On the density and lattice parameter c of crystals with the hcp structure

Calculations with EAM in LAMMPS yield the density and lattice parameter c for 7 crystals with the hcp structure. These values make up the table.

| crystal | density (g/cm³) | c (Å) |
|---|---|---|
| Mg | 1.748 | 5.210 |
| Al | 2.633 | 4.945 |
| Ti | 4.498 | 4.681 |
| Pd | 11.920 | 4.564 |
| Ru | 12.358 | 4.288 |
| Ta | 16.336 | 4.862 |
| Re | 21.021 | 4.456 |

The density ranges from 1.748 g/cm³ for Mg to 21.021 g/cm³ for Re. Where the lattice parameter c is larger, the density is usually lower. The tendency does not hold for Ta and Pd. Although the lattice parameter c is larger for Ta, at 4.862 Å compared with 4.564 Å, its density of 16.336 g/cm³ is higher than the 11.920 g/cm³ of Pd.